**Computed mean nearest-neighbour distance, elastic constant C11, longitudinal speed of sound and band gap across crystals of three elements**

For this table we calculated the mean nearest-neighbour distance, elastic constant C11, longitudinal speed of sound and band gap of 13 crystals of three elements, using r2SCAN as implemented in VASP 6.6.1.

```
crystal	structure	mean nearest-neighbour distance (Å)	C11 (GPa)	longitudinal speed of sound (km/s)	band gap (eV)
SnPb2S3	P-3m1	2.95	99	3.891	0.27
CdSn3S4	Pm-3m	2.86	144	4.466	0.00
MgSn3S4	Pm-3m	2.84	147	4.864	0.00
Hg4TeSe3	P3m1	2.70	64	2.860	0.00
K2PtCl6	Fm-3m	2.58	28	3.001	2.02
Cd6TeS5	P31m	2.57	79	3.976	1.39
Ga2InP3	I-4m2	2.40	149	5.715	1.61
Hf3VC4	Pm-3m	2.27	538	6.790	0.00
MgCdO2	P4/mmm	2.27	263	6.533	1.01
Sc3InN4	R-3m	2.26	414	8.477	1.04
PbZrO3	cubic perovskite	2.25	331	5.971	2.82
TiNbB4	P6/mmm	1.98	657	10.312	0.00
ScAl2N3	I-4m2	1.94	351	9.318	2.85
```

The highest elastic constant C11 in this set belongs to TiNbB4 (657 GPa). The lowest belongs to K2PtCl6 (28 GPa). Crystals with a higher elastic constant C11 tend to have a higher longitudinal speed of sound as well, though not in every case.

One exception is Hf3VC4. Its elastic constant C11 is higher than that of ScAl2N3 (538 GPa against 351 GPa), yet its longitudinal speed of sound is lower (6.790 km/s against 9.318 km/s). The mean elastic constant C11 is 117 GPa for the 4 crystals that contain sulfur and 311 GPa for all the others.